Covered here: 10 crystals of space group Cm, each with its shear modulus, density and volume per atom as calculated by PET-OMat-S in UPET.

```json
[
  {"crystal": "TaNb5C5", "shear modulus (GPa)": 146, "density (g/cm³)": 8.602, "volume per atom (Å³)": 12.38},
  {"crystal": "Nb2MoSi5Ge", "shear modulus (GPa)": 124, "density (g/cm³)": 6.206, "volume per atom (Å³)": 14.71},
  {"crystal": "Sn5C3", "shear modulus (GPa)": 33, "density (g/cm³)": 6.255, "volume per atom (Å³)": 20.89},
  {"crystal": "MgHg5S6", "shear modulus (GPa)": 17, "density (g/cm³)": 6.415, "volume per atom (Å³)": 26.31},
  {"crystal": "Sn4TeSe2S5", "shear modulus (GPa)": 21, "density (g/cm³)": 4.811, "volume per atom (Å³)": 26.48},
  {"crystal": "Al3GaIn2SbAs5", "shear modulus (GPa)": 32, "density (g/cm³)": 4.577, "volume per atom (Å³)": 26.50},
  {"crystal": "SiGe2Pb", "shear modulus (GPa)": 29, "density (g/cm³)": 5.789, "volume per atom (Å³)": 27.29},
  {"crystal": "Si2Ge3Sn5", "shear modulus (GPa)": 31, "density (g/cm³)": 4.945, "volume per atom (Å³)": 29.13},
  {"crystal": "AlGaIn4Sb4As2", "shear modulus (GPa)": 23, "density (g/cm³)": 5.186, "volume per atom (Å³)": 31.83},
  {"crystal": "Cs3K9Zn2Se8", "shear modulus (GPa)": 8, "density (g/cm³)": 3.204, "volume per atom (Å³)": 35.64}
]
```

As a rule, though not always, the entries with a larger volume per atom show a lower shear modulus. Consider Si2Ge3Sn5 and MgHg5S6. Although the volume per atom of Si2Ge3Sn5 is larger (29.13 Å³ against 26.31 Å³), its shear modulus is higher: 31 GPa against 17 GPa. Also against the trend: SiGe2Pb has a larger volume per atom than Sn4TeSe2S5 (27.29 Å³ vs. 26.48 Å³) but a higher shear modulus (29 GPa vs. 21 GPa).